Calculated densities of states near the Fermi level for crystals that contain vanadium

Below you find the densities of states near the Fermi level for 11 crystals that contain vanadium. The numbers are calculated values. We used vdW-DF-cx in SIESTA. Before these calculations, the structures had been relaxed with r2SCAN. No calculation is behind the mean atomic mass. You can read it off the formula.

\begin{tabular}{lrrr}
\hline
crystal & structure & DOS within 0.2 eV of the Fermi level (states/eV per atom) & mean atomic mass (u) \\
\hline
V3Mo & Cmcm & 1.34 & 62 \\
VSiC2 & P6\_3mc & 0.50 & 26 \\
TiNbVN3 & I4mm & 0.62 & 39 \\
VRu & Imma & 0.92 & 76 \\
TaVWN3 & Amm2 & 0.41 & 76 \\
V2Mo & I4/mmm & 1.19 & 66 \\
VPdGe & P4/nmm & 0.96 & 77 \\
TiTaVSi6 & P2 & 0.29 & 50 \\
Sr2VO4 & I4/mmm & 0.32 & 41 \\
V2SiC & R-3m & 0.99 & 35 \\
V3WSi2Ge2 & Pm & 0.65 & 67 \\
\hline
\end{tabular}

V3Mo has the highest density of states near the Fermi level in the table, at 1.34 states/eV per atom. TiTaVSi6 has the lowest density of states near the Fermi level, at 0.29 states/eV per atom. There is no clear link between the density of states near the Fermi level and the mean atomic mass here.